Below you'll find Young's modulus, formation energy and transverse speed of sound for 15 crystals of space group P2_1/c. These are calculated values (PET-MAD-S 1.6, run in UPET 0.3.1). The mean atomic mass doesn't come out of the calculations at all. It is fixed by the formula.

| crystal | Young's modulus (GPa) | formation energy (eV/atom) | mean atomic mass (u) | transverse speed of sound (km/s) |
|---|---|---|---|---|
| WMoC | 305.40 | -0.10 | 97.3 | 3.0 |
| CaBeS4 | 67.87 | -0.96 | 29.6 | 3.1 |
| Na3LuF6 | 56.33 | -3.55 | 35.8 | 2.2 |
| RuSb4 | 117.21 | -0.05 | 117.6 | 2.4 |
| IrSnSe | 167.70 | -0.42 | 130.0 | 2.5 |
| Na3YF6 | 51.91 | -3.55 | 27.2 | 2.5 |
| AuP2 | 95.46 | -0.07 | 86.3 | 2.2 |
| BeInN | 107.10 | -0.47 | 45.9 | 2.8 |
| BeCuN | 129.45 | -0.45 | 28.9 | 3.2 |
| BaBeS4 | 56.53 | -0.93 | 45.8 | 2.5 |
| ZnSiN2 | 236.92 | -0.91 | 30.4 | 4.4 |
| RuAs4 | 182.82 | -0.23 | 80.2 | 3.2 |
| BeAgN | 100.66 | -0.25 | 43.6 | 2.4 |
| CdSb4 | 31.03 | 0.02 | 119.9 | 1.4 |
| Al4RuOs | 255.39 | -0.63 | 66.5 | 3.6 |

As a rule, a higher transverse speed of sound goes along with a higher Young's modulus in this table, though it doesn't hold for every pair. It doesn't hold for CaBeS4 and RuSb4. With 3.1 km/s against 2.4 km/s, CaBeS4 has the higher transverse speed of sound of the two, yet its Young's modulus (67.87 GPa) is lower than that of RuSb4 (117.21 GPa). At the top end for transverse speed of sound is ZnSiN2 with 4.4 km/s. At the bottom is CdSb4 with 1.4 km/s.